## Computed surface energy and mean nearest-neighbour distance, films that contain tantalum

Entries: 14 films that contain tantalum. Columns: surface energy and mean nearest-neighbour distance, as calculated with PET-OMAD-S in UPET.

```
crystal	crystal structure	film	surface energy (J/m²)	mean nearest-neighbour distance (Å)
LiTa2AgTe6(010)	C2/m	3.7 Å	0.525	2.738
Ta6Mo(001)	C2/m	14.5 Å	2.947	2.735
Ta5Nb(100)	P2/m	5.7 Å	2.823	2.709
TiTa3(110)	Fm-3m	4.7 Å	2.323	2.649
TiTaMo2(010)	Imm2	4.4 Å	2.608	2.582
TiTaSi2Ge2(100)	C2	8.5 Å	1.837	2.560
Ta2WMoSi8(010)	Cmm2	8.0 Å	2.240	2.547
TaCr2(10-10)	P6_3/mmc	12.6 Å	3.222	2.495
TaNbP2(010)	Pc	4.7 Å	2.306	2.494
Ta2Nb2BC(10-10)	P-3m1	10.8 Å	3.120	2.178
ZrTaC2(110)	P4/mmm	4.6 Å	1.756	2.167
YTaC2(10-10)	R-3m	4.7 Å	3.286	2.133
TaNb2N3(010)	Cm	8.8 Å	2.908	2.127
Ta4WC5(100)	I4/m	10.6 Å	2.180	2.113
```

The mean nearest-neighbour distance is largest for LiTa2AgTe6(010) and smallest for Ta4WC5(100), at 2.738 Å and 2.113 Å. The mean nearest-neighbour distance and the surface energy show no clear relation in this table. The mean nearest-neighbour distance of LiTa2AgTe6(010) is 2.738 Å, that of Ta6Mo(001) is 2.735 Å, nearly the same. The surface energy is 0.525 J/m² for LiTa2AgTe6(010) but 2.947 J/m² for Ta6Mo(001).